Crystals of space group I-4m2: minimum direct gaps

Calculations with HSE06 in the unnamed plane-wave code gave the minimum direct gaps of 6 crystals of space group I-4m2, which are collected in this table. Structural relaxation had been done beforehand with r2SCAN. No calculation was needed for the mean atomic mass, which followed from the formula.

| crystal | minimum direct gap (eV) | mean atomic mass (u) |
|---|---|---|
| Ti2SiGeO8 | 4.39 | 27 |
| Al2CuPSe2 | 2.08 | 51 |
| Al2In3P5 | 2.06 | 55 |
| AlGa2In2As5 | 1.09 | 77 |
| GaIn2N3 | 1.01 | 57 |
| In2CuPSe2 | 0.80 | 80 |

The minimum direct gap ranged from 0.80 eV for In2CuPSe2 to 4.39 eV for Ti2SiGeO8. Crystals with a larger minimum direct gap mostly had a lower mean atomic mass. AlGa2In2As5 and GaIn2N3 went against this. With a minimum direct gap of 1.09 eV, AlGa2In2As5 exceeded GaIn2N3, at 1.01 eV, yet the mean atomic mass of AlGa2In2As5 was 77 u and thus higher than the 57 u of GaIn2N3.